Calculated maximum atomic spin moments of 10 crystals of space group Pc that contain oxygen are given below. Method: r2SCAN. Program: VASP. The calculations use structures relaxed earlier with PBE+U. Mean atomic mass is fixed by the formula and is not a calculated quantity.

```
crystal     max. spin moment of an atom (μB)  mean atomic mass (u)
CaMnSi3O8                               4.52                  23.6
Na6Mn2O7                                3.40                  24.0
Na2CoNiO4                               3.12                  28.5
K6TiMnO7                                2.69                  30.0
LiCrGe3O8                               2.83                  31.1
MnCu2SiO4                               4.47                  34.3
FeCu2O3                                 4.01                  38.5
NaCr2Ag3O6                              2.68                  45.5
NiAg2SiO4                               1.68                  45.8
NiAg2GeO4                               1.67                  51.4
```

- The maximum atomic spin moment of CaMnSi3O8, 4.52 μB, is the largest in the table. That of NiAg2GeO4, 1.67 μB, is the smallest.
- In most cases, the higher the mean atomic mass, the smaller the maximum atomic spin moment.
- One exception: MnCu2SiO4, with mean atomic mass 34.3 u, has a maximum atomic spin moment of 4.47 μB, while Na2CoNiO4, with mean atomic mass 28.5 u, has 3.12 μB. So MnCu2SiO4 has the higher mean atomic mass but its maximum atomic spin moment is larger.
- Mean maximum atomic spin moment: 2.01 μB for the 3 crystals that contain silver, 3.58 μB for the rest.